Listed below are the change in volume per atom and maximum gap near the Fermi level of 6 silver-doped crystals. None of the values is taken from experiment: each was calculated with LDA, with SIESTA used for the runs.

```json
[
  {"crystal": "Mg4GeSnO8", "crystal structure": "P3m1", "defect": "Ag-doped, cell of 28 atoms", "change in volume (%)": 2.6, "max. gap near the Fermi level (eV)": 0.698},
  {"crystal": "CuInS2", "crystal structure": "I-42d", "defect": "Ag-doped, cell of 32 atoms", "change in volume (%)": 1.7, "max. gap near the Fermi level (eV)": 0.238},
  {"crystal": "CdCu2SnTe4", "crystal structure": "I-42m", "defect": "Ag-doped, cell of 32 atoms", "change in volume (%)": 1.3, "max. gap near the Fermi level (eV)": 0.465},
  {"crystal": "Na2MgZnAs2", "crystal structure": "P-4m2", "defect": "Ag-doped, −2% biaxial strain in the (001) plane, cell of 24 atoms", "change in volume (%)": 1.0, "max. gap near the Fermi level (eV)": 0.488},
  {"crystal": "ZnGaInTe4", "crystal structure": "I-4", "defect": "Ag-doped, cell of 35 atoms", "change in volume (%)": -0.3, "max. gap near the Fermi level (eV)": 0.861},
  {"crystal": "SrH2", "crystal structure": "fluorite", "defect": "Ag-doped, cell of 48 atoms", "change in volume (%)": -1.1, "max. gap near the Fermi level (eV)": 0.964}
]
```

Of the crystals listed, Ag-doped Mg4GeSnO8 has the largest change in volume per atom (2.6 %), while Ag-doped SrH2 has the smallest change in volume per atom (-1.1 %). On the whole, a larger change in volume per atom is accompanied by a smaller maximum gap near the Fermi level, though some exceptions occur. The trend does not hold for Ag-doped Mg4GeSnO8 and Ag-doped CdCu2SnTe4: although Ag-doped Mg4GeSnO8 has the larger change in volume per atom of the two (2.6 % against 1.3 %), its maximum gap near the Fermi level of 0.698 eV is larger than the 0.465 eV of Ag-doped CdCu2SnTe4.